For this part of the report we calculated the minimum direct gap, effective hole mass and effective electron mass of 13 crystals that contain tin using GLLB-SC in GPAW, and the results are collected in the table. All crystal structures come from an earlier relaxation with PBEsol.

```json
[
  {"crystal": "Si5SnC6", "structure": "P3m1", "minimum direct gap (eV)": 3.214, "hole mass (mₑ)": 0.63, "electron mass (mₑ)": 0.44},
  {"crystal": "CdHgSnSe2S2", "structure": "C2", "minimum direct gap (eV)": 1.779, "hole mass (mₑ)": 0.37, "electron mass (mₑ)": 0.17},
  {"crystal": "Si5SnC6", "structure": "Cm", "minimum direct gap (eV)": 2.194, "hole mass (mₑ)": 0.55, "electron mass (mₑ)": 0.31},
  {"crystal": "Sr2HfSnO6", "structure": "P4/mmm", "minimum direct gap (eV)": 5.479, "hole mass (mₑ)": 1.48, "electron mass (mₑ)": 0.37},
  {"crystal": "Mg2SiSnN4", "structure": "I-4", "minimum direct gap (eV)": 4.205, "hole mass (mₑ)": 1.11, "electron mass (mₑ)": 0.30},
  {"crystal": "ZrSnS4", "structure": "Imma", "minimum direct gap (eV)": 1.313, "hole mass (mₑ)": 0.73, "electron mass (mₑ)": 0.34},
  {"crystal": "ZnSnSeS", "structure": "R3m", "minimum direct gap (eV)": 1.809, "hole mass (mₑ)": 0.58, "electron mass (mₑ)": 0.52},
  {"crystal": "Si2Ge3Sn", "structure": "I-4m2", "minimum direct gap (eV)": 0.502, "hole mass (mₑ)": 0.10, "electron mass (mₑ)": 0.21},
  {"crystal": "ZnHgSnSe2S2", "structure": "C2", "minimum direct gap (eV)": 1.836, "hole mass (mₑ)": 0.35, "electron mass (mₑ)": 0.17},
  {"crystal": "Hf3SnSe8", "structure": "P-4", "minimum direct gap (eV)": 2.729, "hole mass (mₑ)": 1.50, "electron mass (mₑ)": 0.64},
  {"crystal": "SnPbO3", "structure": "cubic perovskite", "minimum direct gap (eV)": 4.698, "hole mass (mₑ)": 1.09, "electron mass (mₑ)": 0.30},
  {"crystal": "HfSn3O8", "structure": "I-42m", "minimum direct gap (eV)": 4.008, "hole mass (mₑ)": 1.52, "electron mass (mₑ)": 0.29},
  {"crystal": "HfSnS4", "structure": "Imma", "minimum direct gap (eV)": 1.273, "hole mass (mₑ)": 0.46, "electron mass (mₑ)": 0.32}
]
```

The largest minimum direct gap we found belongs to Sr2HfSnO6, at 5.479 eV. The smallest belongs to Si2Ge3Sn, at 0.502 eV. In general, the effective hole mass and the minimum direct gap go up together, although not in every case. This does not hold for ZrSnS4 and Si5SnC6 (Cm), though: the effective hole mass of ZrSnS4 is larger (0.73 mₑ compared with 0.55 mₑ), yet its minimum direct gap is smaller than that of Si5SnC6 (Cm) (1.313 eV compared with 2.194 eV). Likewise, for Hf3SnSe8 and SnPbO3 the effective hole mass is larger for Hf3SnSe8 (1.50 mₑ against 1.09 mₑ), but the minimum direct gap does not go along with it: 2.729 eV for Hf3SnSe8 is smaller than 4.698 eV for SnPbO3. The effective hole mass is almost the same for Sr2HfSnO6 (1.48 mₑ) and Hf3SnSe8 (1.50 mₑ), while the minimum direct gap differs clearly: 5.479 eV against 2.729 eV.